# Calculated band gap and ionisation energy of films that contain silicon

For 6 films that contain silicon, band gap and ionisation energy were computed at the PBE level using GPAW 26.7.0 and are summarized in the table.

| crystal | crystal structure | film | band gap (eV) | ionisation energy (eV) |
|---|---|---|---|---|
| SiO2(100) | Pna2_1 | 10.3 Å | 2.260 | 6.98 |
| SiC(10-10) | wurtzite | 10.7 Å, H-capped | 2.756 | 4.94 |
| Si2Sn(100) | I-4m2 | 6.2 Å, H-capped | 0.978 | 4.64 |
| SnSiO4(100) | P2_1 | 13.9 Å | 2.518 | 8.08 |
| TiSiC2(10-10) | P6_3mc | 5.5 Å | 0.412 | 3.33 |
| SiGe(110) | zinc blende | 15.8 Å, H-capped | 0.918 | 4.47 |

The data show a general trend of ionisation energy rising with band gap. SiC(10-10) deviates from this trend: its band gap (2.756 eV) exceeds that of SiO2(100) (2.260 eV), yet its ionisation energy (4.94 eV) is lower than that of SiO2(100) (6.98 eV). SiC(10-10) has the largest band gap in the table (2.756 eV), and TiSiC2(10-10) has the smallest band gap (0.412 eV).